# Table of mean nearest-neighbour distance, formation energy and density for crystals of space group P3m1 that contain phosphorus

We calculate the mean nearest-neighbour distance, formation energy and density of 19 crystals of space group P3m1 that contain phosphorus. We use MACE-MPA-0 and run the calculations in MACE. The table below shows the results. No calculation gives the mean atomic mass. We take it from the formula.

| crystal | mean atomic mass (u) | mean nearest-neighbour distance (Å) | formation energy (eV/atom) | density (g/cm³) |
|---|---|---|---|---|
| Al6Sb2As3P | 55 | 2.6351 | -0.15 | 4.7 |
| Al2GaP3 | 36 | 2.3781 | -0.56 | 2.9 |
| In6Sb2As3P | 99 | 2.8532 | -0.02 | 6.6 |
| InB2PN2 | 33 | 1.6595 | -0.10 | 4.9 |
| K2Pb2SbP | 108 | 3.0687 | -0.26 | 4.9 |
| Ga2InAs2P | 73 | 2.4748 | -0.29 | 4.9 |
| In2TlP3 | 88 | 2.5901 | -0.09 | 5.4 |
| Ga6Sb2As3P | 76 | 2.6494 | -0.04 | 6.2 |
| Li2Al2P2IBr | 42 | 2.4257 | -0.26 | 2.7 |
| Ga7InP8 | 53 | 2.4023 | -0.38 | 4.1 |
| Ga2InBP4 | 49 | 2.2655 | -0.09 | 4.0 |
| Mg3AsP | 36 | 2.6420 | -0.60 | 2.9 |
| Al2GaB3P6 | 28 | 2.1043 | -0.18 | 3.0 |
| In2BP3 | 56 | 2.2943 | 0.12 | 4.3 |
| AlIn2P3 | 58 | 2.4780 | -0.34 | 3.9 |
| Al3In3Sb4P2 | 81 | 2.5868 | -0.18 | 4.6 |
| In2BiP | 117 | 2.6719 | -0.04 | 6.0 |
| Al2InAsP2 | 51 | 2.4146 | -0.44 | 3.6 |
| B6As3P2N | 30 | 1.9285 | -0.04 | 4.2 |

Crystals with a higher formation energy mostly have a higher density as well. Ga2InAs2P has a formation energy of -0.29 eV/atom and a density of 4.9 g/cm³. Ga2InBP4 has a higher formation energy, -0.09 eV/atom. Its density, 4.0 g/cm³, is nonetheless lower. This pair goes against the trend. Another exception comes from In2BP3 and In2TlP3. The formation energy of In2BP3 is 0.12 eV/atom, and that of In2TlP3 is -0.09 eV/atom. So In2BP3 has the higher formation energy. Still, its density of 4.3 g/cm³ is lower than the 5.4 g/cm³ of In2TlP3. Mg3AsP shows the lowest formation energy, -0.60 eV/atom. In2BP3 shows the highest, 0.12 eV/atom.